Band gap, density and density of states near the Fermi level in a set of crystals of space group R32

We calculated the band gap, density and density of states near the Fermi level of 14 crystals of space group R32 with PBE, using Quantum ESPRESSO. The table shows the results.

| crystal | band gap (eV) | density (g/cm³) | DOS within 0.2 eV of the Fermi level (states/eV per atom) |
|---|---|---|---|
| BaLaSn2O6 | 0.00 | 6.7 | 0.1 |
| LaSn2PbO6 | 0.00 | 7.7 | 0.1 |
| Au5Sn | 0.00 | 16.2 | 0.3 |
| Cr3Mo3Si2 | 0.00 | 7.9 | 0.7 |
| Ni3S2 | 0.00 | 5.9 | 0.4 |
| CaLaSn2O6 | 0.00 | 6.0 | 0.1 |
| Ni3Se2 | 0.00 | 7.2 | 0.4 |
| V3S2 | 0.00 | 5.0 | 1.2 |
| LaTi2BiO6 | 0.00 | 7.2 | 0.4 |
| Mg5In | 0.00 | 2.8 | 0.4 |
| Mg5Pb | 0.00 | 3.8 | 0.4 |
| SrSc2NbO6 | 0.00 | 4.6 | 0.5 |
| NaLiNb2Se6 | 0.00 | 4.8 | 0.2 |
| Mg5Au | 0.00 | 4.3 | 0.3 |

For these crystals, knowing the density of states near the Fermi level says little about the density. Taking the 4 crystals that contain tin separately, their mean density is 9.2 g/cm³, compared with 5.3 g/cm³ for the remaining crystals. The density of Au5Sn, 16.2 g/cm³, is the highest value in the table, and that of Mg5In, 2.8 g/cm³, is the lowest.